Calculated mean nearest-neighbour distance, formation energy and density of crystals of space group Cm

The following table gives mean nearest-neighbour distance, formation energy and density for each of 12 crystals of space group Cm, as calculated at the PBE level in the unnamed code.

| crystal | mean nearest-neighbour distance (Å) | formation energy (eV/atom) | density (g/cm³) |
|---|---|---|---|
| KBaAl2Au2 | 2.8395 | -0.3500 | 6.4 |
| Mg3Cd2Te3Se2 | 2.6858 | -0.8101 | 4.3 |
| Mg7HgSe2S6 | 2.4876 | -1.2312 | 3.1 |
| AlGaIn3As3N2 | 2.2132 | -0.1403 | 5.5 |
| HfTa3Nb2N6 | 2.1923 | -1.0584 | 12.5 |
| Al2Sb6PN7 | 2.0651 | 0.2295 | 5.5 |
| AlWN2 | 2.0498 | -0.4749 | 10.3 |
| Al2Ga2AsN3 | 2.0133 | -0.4436 | 4.7 |
| LaScTa2O8 | 1.9909 | -3.1350 | 6.7 |
| Zn4CdGeO6 | 1.9854 | -1.2188 | 5.5 |
| W2TeO9 | 1.8824 | -1.6696 | 5.8 |
| AlGa3O6 | 1.8520 | -2.0968 | 5.2 |

Of all entries, Mg7HgSe2S6 shows the lowest density, 3.1 g/cm³, and HfTa3Nb2N6 the highest, 12.5 g/cm³. No clear connection between the density and the mean nearest-neighbour distance can be seen in these data. If the table is split into the 5 crystals that contain nitrogen and the remainder, the mean density is 7.7 g/cm³ in the first group and 5.3 g/cm³ in the second.